All distance to the site's neighbours and change in volume per atom values for the 10 point defects in crystals that contain copper below were calculated in UPET 0.3.1 at the PET-OMAD-S+D3(BJ) level.

```
crystal     crystal structure                      defect  mean distance to neighbours (Å)  change in volume (%)
ZnCu2GeS4              Pmn2_1  Si-doped, cell of 32 atoms                           2.1446                 -0.86
Cu2O                    Pn-3m                     12.5% N                           1.7828                 -0.39
GaCuTe2                 I-42d  Al-doped, cell of 40 atoms                           2.6072                  0.04
InCuSe2                 I-42d  Zn-doped, cell of 40 atoms                           2.4327                  0.83
GaCuSe2                 I-42d                    12.5% Cl                           2.4844                  1.21
CuInS2                  I-42d  As-doped, cell of 32 atoms                           2.5574                  1.47
Cu2ZnSnSe4                I-4  Ga-doped, cell of 32 atoms                           2.4347                  2.41
GaInCu2O4               P-3m1  Sn-doped, cell of 32 atoms                           2.1237                  2.85
Ga3InCu4O8               P2/m  Sn-doped, cell of 32 atoms                           2.0894                  2.89
Cu2ZnSnS4               I-42m  Sb-doped, cell of 32 atoms                           2.6342                  3.31
```

The distance to the site's neighbours ranges from 1.7828 Å for Cu2O with 12.5% N up to 2.6342 Å for Sb-doped Cu2ZnSnS4. Within this set, knowing the distance to the site's neighbours of a crystal says little about its change in volume per atom.

Si-doped ZnCu2GeS4 and Sn-doped GaInCu2O4 have nearly the same distance to the site's neighbours, 2.1446 Å and 2.1237 Å, but clearly different values of the change in volume per atom, -0.86 % and 2.85 %. Averaged over the 3 entries that contain oxygen, the distance to the site's neighbours is 1.9986 Å, compared with 2.4707 Å for the rest.